The table lists the band gap, electron affinity and ionisation energy of 18 films that contain nitrogen, calculated with AM05 in SIESTA. The calculations used structures previously relaxed with PBEsol.

| crystal | crystal structure | film | band gap (eV) | electron affinity (eV) | ionisation energy (eV) |
|---|---|---|---|---|---|
| HfNF(110) | half-Heusler | 16.3 Å | 3.359 | 1.5 | 4.81 |
| ScGaN2(100) | Pmn2_1 | 10.0 Å | 2.651 | 1.6 | 4.26 |
| MgSiN2(100) | Pna2_1 | 5.3 Å | 2.563 | 2.1 | 4.66 |
| ZnSiN2(100) | Pna2_1 | 13.1 Å | 2.206 | 3.3 | 5.47 |
| TaNO(001) | P2_1/c | 7.7 Å | 1.822 | 4.8 | 6.67 |
| ScInN2(11-20) | P3m1 | 3.5 Å | 1.790 | 2.5 | 4.25 |
| Zr2N2O(001) | – | 8 Å, O at the surface | 1.663 | 3.6 | 5.22 |
| In2AsN(11-20) | P3m1 | 3.9 Å | 1.567 | 3.4 | 4.96 |
| AlGaB2N4(11-20) | P3m1 | 4.3 Å | 1.555 | 3.3 | 4.89 |
| Ga3AlN4(11-20) | P3m1 | 4.7 Å | 1.541 | 3.9 | 5.41 |
| MgGeN2(100) | Pna2_1 | 11.0 Å | 1.424 | 3.2 | 4.59 |
| Ge2PNO(010) | Cc | 6.2 Å | 1.319 | 4.1 | 5.43 |
| Al2GaP2N(100) | Imm2 | 3.6 Å | 1.282 | 4.0 | 5.26 |
| Si3N4(0001) | P6_3/m | 4.4 Å | 1.210 | 4.6 | 5.76 |
| Ga3P2N(10-10) | – | 10 Å, N at the surface | 0.869 | 4.0 | 4.91 |
| AlWN2(11-20) | P3m1 | 5.9 Å | 0.339 | 3.4 | 3.72 |
| ScN(110) | rock salt | 9.5 Å | 0.311 | 2.6 | 2.89 |
| YScN2(110) | P4/mmm | 4.7 Å | 0.235 | 2.2 | 2.46 |

The ionisation energy ranges from 2.46 eV for YScN2(110) to 6.67 eV for TaNO(001). A higher ionisation energy generally goes with a larger electron affinity in this set. Comparing ZnSiN2(100) with Ga3P2N(10-10) gives a counterexample. The ionisation energy of ZnSiN2(100) (5.47 eV) exceeds that of Ga3P2N(10-10) (4.91 eV), while the electron affinity of ZnSiN2(100) (3.3 eV) is smaller than that of Ga3P2N(10-10) (4.0 eV). With almost equal ionisation energy, 4.81 eV for HfNF(110) and 4.89 eV for AlGaB2N4(11-20), the two crystals still differ markedly in electron affinity, at 1.5 eV and 3.3 eV. For the 4 crystals that contain scandium, the ionisation energy averages 3.46 eV. The other crystals average 5.13 eV.